# Minimum direct gaps across crystals that contain germanium

For 9 crystals that contain germanium we calculated the minimum direct gaps with G0W0@PBEsol in VASP 6.6.1, and the table collects those values. One thing to keep in mind: the structures were relaxed beforehand with a different method, PBEsol. The mean atomic mass isn't something we calculated. It follows directly from the formula.

| crystal | structure | mean atomic mass (u) | minimum direct gap (eV) |
|---|---|---|---|
| TiSi3Ge4 | P-43m | 53 | 0.8 |
| Ti2Pt2SiGe | P-4m2 | 98 | 1.3 |
| Si3Ge5 | P3m1 | 56 | 0.9 |
| MgGeN2 | P3m1 | 31 | 1.3 |
| BaGeO3 | Amm2 | 52 | 2.8 |
| Si2Ge | C2/m | 43 | 1.5 |
| SiGeO4 | Cmmm | 27 | 5.6 |
| Li2ZnGeO4 | C2/m | 27 | 5.2 |
| KNaGeF6 | F-43m | 28 | 10.8 |

The minimum direct gap spans from 0.8 eV for TiSi3Ge4 up to 10.8 eV for KNaGeF6. If you sort by minimum direct gap, the mean atomic mass mostly goes down, so a larger minimum direct gap tends to come with a lower mean atomic mass.

Not every crystal fits, though. Ti2Pt2SiGe has a minimum direct gap of 1.3 eV against 0.8 eV for TiSi3Ge4, but its mean atomic mass, at 98 u, is higher than the 53 u of TiSi3Ge4. Take the 5 crystals that contain silicon. Their mean minimum direct gap is 2.0 eV. For the remaining crystals it's 5.0 eV.